This table gives computed band gap and mean nearest-neighbour distance for 10 crystals that contain lead. The calculations used r2SCAN as implemented in VASP 6.6.1. We list the mean atomic mass for reference. It derives from the formula, not from the calculations.

| crystal | structure | band gap (eV) | mean atomic mass (u) | mean nearest-neighbour distance (Å) |
|---|---|---|---|---|
| PbZrO3 | cubic perovskite | 2.8 | 69.28 | 2.248 |
| PbO2 | rutile | 0.0 | 79.73 | 2.170 |
| Cu2HgPbSeS3 | P1 | 0.0 | 88.75 | 2.375 |
| Mg2Hg2Ge3PbAs8 | C2 | 0.0 | 92.14 | 2.503 |
| Ge6SnPb | P3m1 | 0.0 | 95.21 | 2.536 |
| SnPbSeS | Amm2 | 0.9 | 109.24 | 2.693 |
| Sr5Pb3 | I4/mmm | 0.0 | 132.46 | 3.707 |
| SnPb2Te2S | Cm | 0.6 | 136.73 | 2.945 |
| InPbTe2 | P4/mmm | 0.0 | 144.31 | 3.201 |
| SiPb3 | P3m1 | 0.0 | 162.42 | 2.785 |

We observe a positive trend between the mean atomic mass and the mean nearest-neighbour distance. Exceptions may occur. The trend does not hold for SiPb3 and Sr5Pb3. SiPb3 has a mean atomic mass of 162.42 u, which is higher than the 132.46 u of Sr5Pb3. Its mean nearest-neighbour distance of 2.785 Å is still smaller than the 3.707 Å of Sr5Pb3.